**Calculated surface energy and mean nearest-neighbour distance for films with (11-20) faces**

For 8 films with (11-20) faces we now have surface energy and mean nearest-neighbour distance, calculated at the PET-OMat-S level in UPET. They are all in the table.

| crystal | crystal structure | film | surface energy (J/m²) | mean nearest-neighbour distance (Å) |
|---|---|---|---|---|
| CoPt(11-20) | R-3m | 4.1 Å | 2.1 | 2.530 |
| AlGaSbAs(11-20) | R3m | 6.3 Å | 0.5 | 2.524 |
| La2SO2(11-20) | P-3m1 | 8.0 Å | 0.8 | 2.422 |
| MgGeAsP(11-20) | R3m | 8.0 Å | 0.3 | 2.415 |
| TiNiSi4(11-20) | R-3m | 3.6 Å | 1.4 | 2.322 |
| In2PN(11-20) | P3m1 | 9.7 Å | 0.4 | 2.246 |
| Ca2N(11-20) | R-3m | 7.1 Å | 0.6 | 2.232 |
| GaN(11-20) | R-3m | 6.3 Å | 1.4 | 1.681 |

The mean nearest-neighbour distance of CoPt(11-20) is largest in the table at 2.530 Å, while that of GaN(11-20) is smallest at 1.681 Å. We see no clear connection between mean nearest-neighbour distance and surface energy for these crystals. For CoPt(11-20) and AlGaSbAs(11-20) the mean nearest-neighbour distance is close, 2.530 Å against 2.524 Å. The surface energy is not: 2.1 J/m² against 0.5 J/m².